### Calculated band gap and effective hole mass across crystals of three elements

Calculations with PBE+D3 in GPAW supply the band gap and effective hole mass of the 18 crystals of three elements gathered in the following table. Structural relaxation preceded these calculations and was done with PBE+D3(BJ). As for the mean atomic mass, it follows from the formula and involves no calculation.

```
crystal          band gap (eV)  mean atomic mass (u)  hole mass (mₑ)
Al6PN5 (P-6m2)            1.25                 21.91           1.602
BiSbI6 (R3)               2.13                136.52           1.337
MgSn5O6 (P4mm)            0.46                 59.49           1.295
CdHgCl4 (C2/m)            2.42                 75.80           1.274
LiAsBr4 (C2/m)            1.93                 66.91           0.947
Ag3AuI4 (P3m1)            1.01                128.52           0.691
Sn3Se5S (R3)              0.46                 87.01           0.594
CdHgI4 (P-4m2)            1.51                136.77           0.561
In2SbBr (Cm)              0.37                107.83           0.508
SiPbN2 (P3m1)             0.76                 65.82           0.426
Ga6Se5S (Cm)              0.88                 70.44           0.234
Zn2PI (R3m)               0.81                 72.16           0.231
In4Se3S (Cm)              0.43                 91.03           0.156
Ga4TeSe3 (P3m1)           0.45                 80.43           0.153
GaIn2Se3 (Cm)             0.41                 89.38           0.135
In6Se5S (Cm)              0.39                 92.99           0.129
Ga2TeSe (P3m1)            0.32                 86.50           0.116
B6PN5 (P-6m2)             0.51                 13.82           0.109
```

Of the crystals listed, Al6PN5 has the largest effective hole mass, 1.602 mₑ, and B6PN5 the smallest, 0.109 mₑ. In general, a larger band gap goes together with a larger effective hole mass, though not in every case. For B6PN5, the band gap of 0.51 eV exceeds the 0.37 eV of In2SbBr, yet its effective hole mass is smaller, 0.109 mₑ against 0.508 mₑ, contrary to the trend.

With PBE+D3, calculated band gaps usually fall below the measured values.